Table of minimum optical phonon frequency and elastic constant C33 for crystals of space group P-4m2

This table lists the minimum optical phonon frequency and elastic constant C33 of 11 crystals of space group P-4m2, which I calculated with PET-MAD-S 1.6 in UPET 0.3.1.

```
crystal     min. optical phonon at Γ (cm⁻¹)  C33 (GPa)
Co2NF                                188.05        378
NaTiCuN2                              87.38         93
Ca2CdSe2F2                            59.89         97
KNaPbN2                               58.89         62
CsTiCuN2                              58.11        115
GaInSb2                               51.05         66
Ag2Au2PdSb                            45.71        116
GeSn2Pb                               35.82         59
Al3Ga3Ag2                             29.85        114
In2BiAs                               25.86         66
Al3Cu3N2F6                            10.68        145
```

Knowing the elastic constant C33 of a crystal in this table tells little about its minimum optical phonon frequency. The minimum optical phonon frequency is highest for Co2NF, at 188.05 cm⁻¹, and lowest for Al3Cu3N2F6, at 10.68 cm⁻¹.